**Films with (001) faces compared by minimum direct gap, ionisation energy and electron affinity**

What follows is a table of 13 films with (001) faces, each given with its minimum direct gap, ionisation energy and electron affinity. None of these figures was measured: they come from calculations with LDA, carried out in VASP. The geometries were not optimised in these calculations but taken from an earlier relaxation with PBEsol.

| crystal | crystal structure | film | minimum direct gap (eV) | ionisation energy (eV) | electron affinity (eV) |
|---|---|---|---|---|---|
| SiGe(001) | Pmma | 16.6 Å, H-capped | 0.698 | 4.7 | 4.005 |
| ZrSeO(001) | P2_13 | 11.6 Å | 1.510 | 4.7 | 3.370 |
| Si(001) | C2/m | 17.3 Å, H-capped | 0.919 | 5.0 | 4.298 |
| Ir2SbAsS2(001) | P2_1 | 11.8 Å | 0.472 | 5.2 | 4.826 |
| HfSe2(001) | P2_1/c | 16.2 Å | 0.930 | 5.6 | 4.779 |
| InS(001) | Pnnm | 7.9 Å | 1.284 | 5.7 | 4.582 |
| LiGaO2(001) | I4_1/amd | 8.5 Å | 2.047 | 5.9 | 4.482 |
| Na4SnS4(001) | P-42_1c | 6.9 Å | 1.999 | 6.1 | 4.111 |
| TaAlSeO3(001) | – | 10 Å, Se at the surface | 1.384 | 6.2 | 5.120 |
| HfO2(001) | rutile | 6.4 Å | 4.157 | 6.8 | 2.662 |
| MgTa2O6(001) | P4_2/mnm | 4.6 Å | 1.467 | 7.7 | 6.237 |
| CaMoO4(001) | – | 8 Å, O at the surface | 3.296 | 7.8 | 4.456 |
| SiO2(001) | P4_12_12 | 7.0 Å | 3.499 | 8.3 | 4.859 |

The spread in minimum direct gap is bounded by Ir2SbAsS2(001), at 0.472 eV, and HfO2(001), at 4.157 eV. There is a general tendency for the minimum direct gap to be larger where the ionisation energy is higher. The trend fails for HfSe2(001) against ZrSeO(001): HfSe2(001) leads in ionisation energy (5.6 eV against 4.7 eV), but its minimum direct gap is smaller (0.930 eV against 1.510 eV). One more counterexample is found in MgTa2O6(001) and LiGaO2(001). Even though MgTa2O6(001) has the higher ionisation energy of the two (7.7 eV versus 5.9 eV), the minimum direct gap of MgTa2O6(001) is smaller, at 1.467 eV compared with 2.047 eV. Similar ionisation energies of 7.7 eV and 7.8 eV conceal a clear difference in minimum direct gap between MgTa2O6(001) and CaMoO4(001): 1.467 eV compared with 3.296 eV.